**The density of states near the Fermi level and change in volume per atom of point defects in crystals that contain tin**

The table collects calculated density of states near the Fermi level and change in volume per atom for 8 point defects in crystals that contain tin. The method was r2SCAN, and the unnamed program.

```
crystal     crystal structure                      defect  DOS within 0.4 eV of the Fermi level (states/eV per atom)  change in volume (%)
Ti5Sn3               P6_3/mcm  Sb-doped, cell of 32 atoms                                                       0.85                  −0.1
Nb4Sn3                 I4/mmm  Ga-doped, cell of 35 atoms                                                       0.54                  −0.8
NiCuPd4Sn2               Pmmm  Ag-doped, cell of 32 atoms                                                       0.41                   1.7
HfSn2                  P6_222                    11.1% Ti                                                       0.39                  −0.8
CuSn                NiAs type                      25% In                                                       0.29                  −0.7
In2Ag9Sn                 P2/m  Cu-doped, cell of 24 atoms                                                       0.29                  −1.3
Sn                    diamond  Li-doped, cell of 32 atoms                                                       0.27                  −1.0
Si7Sn3                    R3m                    4.76% As                                                       0.11                   0.3
```

The highest density of states near the Fermi level in the table belongs to Sb-doped Ti5Sn3, at 0.85 states/eV per atom, and the lowest to Si7Sn3 with 4.76% As, at 0.11 states/eV per atom. Knowing the density of states near the Fermi level of a crystal in this table tells us little about its change in volume per atom.